Density, Young's modulus and Debye temperature for a set of crystals of space group Cmmm

I calculated density, Young's modulus and Debye temperature for 15 crystals of space group Cmmm with PBEsol, using CP2K 2026.2. The results are collected in the table below.

```
crystal   density (g/cm³)  Young's modulus (GPa)  elastic Debye temperature (K)
AuSn               11.985                  23.75                            100
SnPb3Te4            7.556                  67.40                            193
SnPb3Se4            7.563                  75.32                            214
Ta2S5               5.205                 102.38                            318
TaAl               10.488                 185.12                            340
WMo                14.900                 371.74                            413
NbSi                6.445                 203.00                            462
NbAl                6.030                 195.28                            463
AlMo                6.794                 222.58                            478
HfSnO4              8.003                 241.77                            490
TiSi                4.408                 155.74                            502
NbWO4               8.339                 330.81                            579
HfSiO4              7.426                 341.87                            653
TiSiO4              4.217                 219.26                            702
SiGeO4              5.162                 378.96                            869
```

I find the highest Debye temperature for SiGeO4 (869 K) and the lowest for AuSn (100 K). The Young's modulus and the Debye temperature tend to rise together: a higher Young's modulus usually comes with a higher Debye temperature. This does not hold for WMo and TiSi. Although WMo has the higher Young's modulus (371.74 GPa against 155.74 GPa), its Debye temperature of 413 K is lower than that of TiSi, 502 K. I separated the 5 crystals that contain oxygen from the rest. Their mean Debye temperature is 659 K, that of the rest 348 K.